## Comparison of ionisation energy, electron affinity and minimum direct gap across films with (010) faces

All 8 films with (010) faces in the table were calculated in GPAW 26.7.0 with HSE06@PBE, and the ionisation energy, electron affinity and minimum direct gap given are the resulting values. Before these calculations, all structures had been relaxed using PBEsol.

```
crystal         crystal structure              film  ionisation energy (eV)  electron affinity (eV)  minimum direct gap (eV)
Ga3As2P(010)                 Imm2             5.9 Å                    5.54                   4.641                     1.47
Rb4PdPtC4(010)               C2/m             8.0 Å                    3.35                   1.728                     1.62
GaAgTeSe(010)                  Cc            12.9 Å                    5.83                   3.951                     1.87
Ga3InN4(010)                   Cm             8.2 Å                    6.40                   4.132                     2.26
Ge2SnC3(010)                 Imm2  10.0 Å, H-capped                    4.80                   2.017                     2.78
PbCl2(010)                   Pnma             9.0 Å                    7.71                   3.214                     4.50
KIO3(010)                  P2_1/m             6.4 Å                    7.69                   2.302                     5.67
PbF2(010)                    Pnma             7.7 Å                    7.64                   1.941                     5.71
```

The minimum direct gap is largest for PbF2(010) and smallest for Ga3As2P(010), at 5.71 eV and 1.47 eV respectively. On the whole, crystals with a larger minimum direct gap also have a higher ionisation energy, though the trend is not strict.

One exception is Ge2SnC3(010) against GaAgTeSe(010): Ge2SnC3(010) has the larger minimum direct gap (2.78 eV against 1.87 eV), yet its ionisation energy is lower, at 4.80 eV compared with 5.83 eV. The same happens with PbF2(010) and PbCl2(010): PbF2(010) has the larger minimum direct gap (5.71 eV vs 4.50 eV), while its ionisation energy (7.64 eV) is lower than that of PbCl2(010) (7.71 eV).